Calculations with rSCAN in GPAW 26.7.0 provide the ionisation energy and band gap of the 10 films with (11-20) faces shown in the table below. The geometries were not optimised in this step, having previously been relaxed with PBEsol.

```
crystal,crystal structure,film,ionisation energy (eV),band gap (eV)
CuH(11-20),wurtzite,8.5 Å,4.692,0.955
Ge(11-20),P6_3/mmc,"10.0 Å, H-capped",4.699,1.330
SiGe(11-20),R-3m,"7.9 Å, H-capped",4.787,1.440
InCuTeS(11-20),R3m,8.4 Å,5.030,0.361
In2SbAs(11-20),P3m1,8.9 Å,5.175,1.251
Si2Ge(11-20),P3m1,"3.9 Å, H-capped",5.241,2.389
Zn3Te2S(11-20),P3m1,6.2 Å,5.722,2.062
GaP(11-20),wurtzite,3.8 Å,6.104,2.243
AlP(11-20),wurtzite,11.6 Å,6.109,2.136
CsNbF6(11-20),R-3,8.0 Å,10.147,6.159
```

Of the crystals listed, CsNbF6(11-20) has the highest ionisation energy, at 10.147 eV, and CuH(11-20) the lowest ionisation energy, at 4.692 eV. In general, the band gap increases with the ionisation energy, although the correspondence is not strict. One departure concerns InCuTeS(11-20) and Ge(11-20). With an ionisation energy of 5.030 eV, InCuTeS(11-20) exceeds Ge(11-20) (4.699 eV), while its band gap, at 0.361 eV, is smaller than that of Ge(11-20), at 1.330 eV.